## Degrees of spin polarisation near the Fermi level for a set of crystals that contain nickel

Here we give the degrees of spin polarisation near the Fermi level of 11 crystals that contain nickel. The values come from PBEsol calculations in VASP 6.6.1. Before these calculations, all structures had been relaxed with PBE. The mean atomic mass needs no calculation. The formula fixes it.

```
crystal             mean atomic mass (u)  degree of spin polarisation (%)
CrFeNi3Pt3 (P-4m2)                 108.6                             20.6
InCoNi (P6_3/mmc)                   77.5                             47.4
FeNi6Os (C2/m)                      74.8                             17.0
Ni3Sn (R-3m)                        73.7                             59.4
Co2NiMo (Pmm2)                      68.1                             22.6
MnNi2Ge2 (Cmcm)                     63.5                              6.6
MnNi4Cu3 (I4/mmm)                   60.0                             23.2
MnFe3Ni4 (I4/mmm)                   57.2                             32.7
Mn3Fe2Ni5 (P4/mmm)                  57.0                             63.4
Fe3Ni2 (I4/mmm)                     57.0                             34.9
Cr3NiC4 (Pmmm)                      32.8                              3.9
```

In this table, the degree of spin polarisation near the Fermi level and the mean atomic mass show no clear relation. The degree of spin polarisation near the Fermi level is highest for Mn3Fe2Ni5 (63.4 %) and lowest for Cr3NiC4 (3.9 %).